## Calculated shortest interatomic distances for crystals of space group I4/mmm

The values below were calculated, not measured. They cover shortest interatomic distances for 14 crystals of space group I4/mmm and were obtained with PBEsol in the unnamed plane-wave code. The mean atomic mass came from the formula, not from the calculations.

```
crystal	mean atomic mass (u)	shortest distance (Å)
YC2	37.64	1.30
YPd2B2C	55.90	1.48
YNi2B2C	39.99	1.49
Sr3Ti2O7	39.22	1.94
Sr2IrO4	61.64	1.95
TiBe12	12.00	2.06
Be12Mo	15.70	2.09
Nb4N3	59.09	2.15
KFe2Se2	61.75	2.44
Ge	72.63	2.45
Ba4Sb2O	115.55	2.60
NbGa3	75.52	2.67
TaAl3	65.47	2.71
MnAu2	149.63	2.74
```

A tendency showed between shortest interatomic distance and mean atomic mass: the two mostly rose together. Against this tendency, TiBe12 had a larger shortest interatomic distance than YPd2B2C (2.06 Å and 1.48 Å) but a lower mean atomic mass (12.00 u and 55.90 u). With a shortest interatomic distance of 2.71 Å, TaAl3 was close to MnAu2 at 2.74 Å. In mean atomic mass, however, the two stood apart, at 65.47 u and 149.63 u. Averaged over the 3 crystals that contain yttrium, the shortest interatomic distance was 1.42 Å. For the rest it was 2.35 Å. Of the crystals listed, MnAu2 had the largest shortest interatomic distance, 2.74 Å, and YC2 the smallest shortest interatomic distance, 1.30 Å.